Calculated maximum gap near the Fermi level, distance to the site's neighbours and change in volume per atom for point defects in crystals that contain hafnium

Listed are 8 point defects in crystals that contain hafnium with their maximum gap near the Fermi level, distance to the site's neighbours and change in volume per atom, as calculated in VASP 6.6.1 with PBEsol.

| crystal | crystal structure | defect | max. gap near the Fermi level (eV) | mean distance to neighbours (Å) | change in volume (%) |
|---|---|---|---|---|---|
| HfSiC2 | P6_3mc | Sb-doped, +0.8% biaxial strain in the (0001) plane, cell of 32 atoms | 0.8 | 2.163 | 1.75 |
| ZrHfTi2O8 | Imm2 | Pd-doped, cell of 36 atoms | 0.9 | 2.007 | 0.22 |
| Zr2HfTiO8 | Cmmm | 25% La | 2.5 | 2.319 | 4.47 |
| SrHfO3 | Pnma | 8.33% P | 2.5 | 2.511 | 7.54 |
| LiHf2BiO6 | R3 | Cd-doped, cell of 40 atoms | 2.6 | 2.390 | 0.19 |
| HfTi3O8 | Cm | 11.1% Sb | 2.7 | 1.982 | 1.61 |
| ZrHfO4 | P-4m2 | 12.5% Ta, +1.2% biaxial strain in the (001) plane | 3.7 | 1.981 | -0.84 |
| HfO2 | P4_2/nmc | 25% Sc | 3.7 | 2.195 | -1.96 |

On the whole, a larger maximum gap near the Fermi level went with a smaller change in volume per atom in this table. The comparison of SrHfO3 with 8.33% P with Sb-doped HfSiC2 ran the other way. With 2.5 eV against 0.8 eV, SrHfO3 with 8.33% P had the larger maximum gap near the Fermi level, yet its change in volume per atom of 7.54 % was larger than the 1.75 % of Sb-doped HfSiC2.